### Crystals of space group I4/mcm that contain boron, with density, lattice parameter a and formation energy

We calculated the density, lattice parameter a and formation energy of 13 crystals of space group I4/mcm that contain boron with r2SCAN, using VASP 6.6.1. The table collects the results.

| crystal | density (g/cm³) | a (Å) | formation energy (eV/atom) |
|---|---|---|---|
| V5SiB2 | 5.70 | 5.76 | −0.7532 |
| Ta5SiB2 | 14.17 | 6.22 | −0.7240 |
| Ta2B | 15.15 | 5.79 | −0.5706 |
| Mo5SiB2 | 8.71 | 6.03 | −0.4198 |
| Mn5SiB2 | 6.64 | 5.58 | −0.3532 |
| Mo2B | 9.21 | 5.55 | −0.3216 |
| Ni2B | 8.32 | 4.93 | −0.2922 |
| W2B | 17.03 | 5.57 | −0.2571 |
| Cr5SiB2 | 6.47 | 5.55 | −0.2110 |
| Co2B | 8.28 | 4.92 | −0.2071 |
| Cr2B | 6.90 | 5.11 | −0.1896 |
| Mn2B | 7.81 | 5.02 | −0.1277 |
| Pd2B | 10.51 | 5.39 | −0.0839 |

Crystals with a larger lattice parameter a mostly have a lower formation energy. Ni2B and Pd2B are one counterexample. The lattice parameter a of Pd2B (5.39 Å) is larger than that of Ni2B (4.93 Å), but the formation energy of Pd2B (−0.0839 eV/atom) is higher than that of Ni2B (−0.2922 eV/atom). Averaged over the 5 crystals that contain silicon, the formation energy is −0.4922 eV/atom. Over the remaining ones it is −0.2562 eV/atom. In Cr2B −0.1896 eV/atom, Mo2B −0.3216 eV/atom, W2B −0.2571 eV/atom, one element moves down its group, and the formation energy shows no steady trend. The formation energy ranges from −0.7532 eV/atom for V5SiB2 up to −0.0839 eV/atom for Pd2B.